Calculated lattice parameter b, formation energy and lattice parameter a of crystals of space group Immm that contain carbon

Below are the lattice parameter b, formation energy and lattice parameter a of 9 crystals of space group Immm that contain carbon. They were calculated, not measured. The method was r2SCAN, and the program was VASP 6.6.1.

```json
[
  {"crystal": "Nb3CN2", "b (Å)": 4.41, "formation energy (eV/atom)": -1.043, "a (Å)": 3.1266},
  {"crystal": "ZrTi2C3", "b (Å)": 4.49, "formation energy (eV/atom)": -0.982, "a (Å)": 3.1608},
  {"crystal": "ZrNb2CN2", "b (Å)": 4.52, "formation energy (eV/atom)": -1.269, "a (Å)": 3.1954},
  {"crystal": "ZrW2C3", "b (Å)": 4.48, "formation energy (eV/atom)": -0.231, "a (Å)": 3.1309},
  {"crystal": "Ta2VC3", "b (Å)": 4.39, "formation energy (eV/atom)": -0.649, "a (Å)": 3.0996},
  {"crystal": "HfTi2CN2", "b (Å)": 4.42, "formation energy (eV/atom)": -1.700, "a (Å)": 3.0873},
  {"crystal": "Ta2NbC3", "b (Å)": 4.47, "formation energy (eV/atom)": -0.720, "a (Å)": 3.1619},
  {"crystal": "Hf4TiC5", "b (Å)": 4.58, "formation energy (eV/atom)": -1.123, "a (Å)": 3.2411},
  {"crystal": "NbMo3SiC3", "b (Å)": 4.63, "formation energy (eV/atom)": 0.287, "a (Å)": 4.5818}
]
```

Where the lattice parameter a is larger, the lattice parameter b is mostly larger too. Nb3CN2 and HfTi2CN2 go against this tendency. Nb3CN2 has the larger lattice parameter a, 3.1266 Å against 3.0873 Å. Yet its lattice parameter b is smaller, 4.41 Å against 4.42 Å.